**Table of bulk modulus and shear modulus for crystals that contain oxygen**

Here we collect the bulk modulus and shear modulus of 9 crystals that contain oxygen. The values come from calculations with MACE-MPA-0, run in MACE.

<table>
<tr><th>crystal</th><th>bulk modulus (GPa)</th><th>shear modulus (GPa)</th></tr>
<tr><td>V3IrO8 (C2/m)</td><td>211.00</td><td>81.2</td></tr>
<tr><td>Ba2TiSnO6 (P4/mmm)</td><td>145.82</td><td>90.5</td></tr>
<tr><td>AlGa6InO12 (P1)</td><td>138.85</td><td>52.9</td></tr>
<tr><td>Li2PtOsO6 (R-3)</td><td>137.75</td><td>69.4</td></tr>
<tr><td>Y2ScCu3O6 (C2/m)</td><td>117.95</td><td>38.9</td></tr>
<tr><td>Ba2LaCu2BiO7 (Pmm2)</td><td>94.47</td><td>46.1</td></tr>
<tr><td>EuGd2O3 (Imm2)</td><td>77.60</td><td>32.0</td></tr>
<tr><td>Li2PbO3 (Cmc2_1)</td><td>60.26</td><td>29.2</td></tr>
<tr><td>TiGe3As4O2 (P1)</td><td>22.73</td><td>14.8</td></tr>
</table>

The shear modulus ranges from 14.8 GPa for TiGe3As4O2 to 90.5 GPa for Ba2TiSnO6. There is a trend between the shear modulus and the bulk modulus. Crystals with a higher shear modulus mostly show a higher bulk modulus. Ba2TiSnO6 and V3IrO8 break the pattern. The shear modulus is 90.5 GPa for Ba2TiSnO6 and 81.2 GPa for V3IrO8. The bulk modulus is 145.82 GPa for Ba2TiSnO6 and 211.00 GPa for V3IrO8, so that of Ba2TiSnO6 is lower.